Here are volume per atom and density for 15 crystals of four elements. None of these are measured. They were calculated with PBEsol in VASP 6.6.1. Mean atomic mass comes from the formula alone. No calculation is needed.

| crystal | structure | volume per atom (Å³) | mean atomic mass (u) | density (g/cm³) |
|---|---|---|---|---|
| CsK3Ag4O4 | Imm2 | 23.0 | 62 | 4.493 |
| HgPbTeSe | P4/mmm | 28.3 | 154 | 9.016 |
| Ni4CuAgTe8 | F-43m | 22.6 | 102 | 7.481 |
| Ga6AsP3N2 | P1 | 17.0 | 51 | 5.002 |
| HfSiGeN4 | Cm | 10.7 | 48 | 7.460 |
| Sr3ZrTiO7 | I4mm | 13.8 | 43 | 5.138 |
| HfTiGeO6 | Imm2 | 9.6 | 44 | 7.571 |
| Ti2Ni2SiGe | P2_1/m | 13.2 | 52 | 6.601 |
| Ga2InHg3C3 | P-62m | 17.5 | 99 | 9.418 |
| Sc2In2BN5 | Cm | 12.0 | 40 | 5.525 |
| AlGa2InSb4 | Cm | 30.2 | 96 | 5.279 |
| KCrCuN2 | P-4m2 | 14.9 | 37 | 4.083 |
| Cu3SbTeS3 | Cm | 20.9 | 67 | 5.335 |
| MgAg2GeS4 | I-4 | 21.7 | 55 | 4.210 |
| MgZrNi2Sb2 | R3m | 18.4 | 79 | 7.164 |

AlGa2InSb4 has the largest volume per atom, at 30.2 Å³. HfTiGeO6 has the smallest, at 9.6 Å³. Mean atomic mass and volume per atom tend to go together. Where the mean atomic mass is higher, the volume per atom is usually larger too. HfSiGeN4 and KCrCuN2 are one exception. The mean atomic mass of HfSiGeN4 is higher (48 u against 37 u). But its volume per atom is smaller (10.7 Å³ against 14.9 Å³). The same happens with Ga2InHg3C3 and CsK3Ag4O4. Here Ga2InHg3C3 has a higher mean atomic mass of 99 u, while CsK3Ag4O4 has 62 u. Still, the volume per atom of Ga2InHg3C3 is smaller: 17.5 Å³, compared with 23.0 Å³ for CsK3Ag4O4. The mean volume per atom is 12.2 Å³ for the 3 crystals that contain titanium, and 19.8 Å³ for the others.